This entry holds the band gap, elastic constant C11 and mean nearest-neighbour distance of 8 crystals of three elements, as calculated with RPBE in VASP. Measured band gaps are usually larger than those calculated with RPBE.

| crystal | structure | band gap (eV) | C11 (GPa) | mean nearest-neighbour distance (Å) |
|---|---|---|---|---|
| Nb4C3N | Pm-3m | 0.000 | 613.43 | 2.2562 |
| Sc2SO2 | I4/mmm | 1.757 | 220.87 | 2.2924 |
| Ga3BAs4 | P-43m | 0.484 | 115.12 | 2.3055 |
| Sc2TeO2 | I4/mmm | 0.162 | 195.21 | 2.3685 |
| Al3As2P | I-4m2 | 1.605 | 132.49 | 2.4554 |
| NaLaO2 | I4_1/amd | 3.267 | 135.34 | 2.4661 |
| Ga3AlAs4 | P-43m | 0.458 | 95.13 | 2.5055 |
| Zn2TeSe | P3m1 | 0.493 | 74.30 | 2.5717 |

On the whole, the elastic constant C11 falls as the mean nearest-neighbour distance rises: where the mean nearest-neighbour distance is larger, the elastic constant C11 is mostly lower. Compare NaLaO2 and Ga3BAs4: mean nearest-neighbour distance 2.4661 Å and 2.3055 Å, elastic constant C11 135.34 GPa and 115.12 GPa. Here the crystal with the larger mean nearest-neighbour distance has the higher elastic constant C11, against the trend. Of all entries, Nb4C3N shows the highest elastic constant C11 (613.43 GPa) and Zn2TeSe the lowest (74.30 GPa).